# Net spin moments per atom of crystals that contain fluorine

Below are net spin moments per atom of 13 crystals that contain fluorine. None of the values is measured. They were computed in the unnamed code with r2SCAN+rVV10. The geometries are r2SCAN-relaxed. Mean atomic mass is derived from the formula. It is not an output of the calculations.

```
crystal,structure,net moment per atom (μB),mean atomic mass (u)
In2CoF4,I4/mmm,0.429,52.08
In2FeF4,I4/mmm,0.575,51.64
CsLiCoF4,P4/mmm,0.000,39.25
ZrCoF6,Fm-3m,0.375,33.02
CoF2,P4_2/mnm,0.000,32.31
FeF2,P4_2/mnm,0.000,31.28
MnF2,P4_2/mnm,0.000,30.98
Cr2GeO4F2,Pnma,0.667,30.96
V2GeO4F2,Pnma,0.444,30.72
Na4CuPdF8,P-1,0.071,29.57
LiCoF4,P2_1/c,0.667,23.64
Na3CrF6,P-31c,0.300,23.50
Li4Co3OF8,Cm,0.562,23.28
```

No clear trend links the net spin moment per atom to the mean atomic mass here.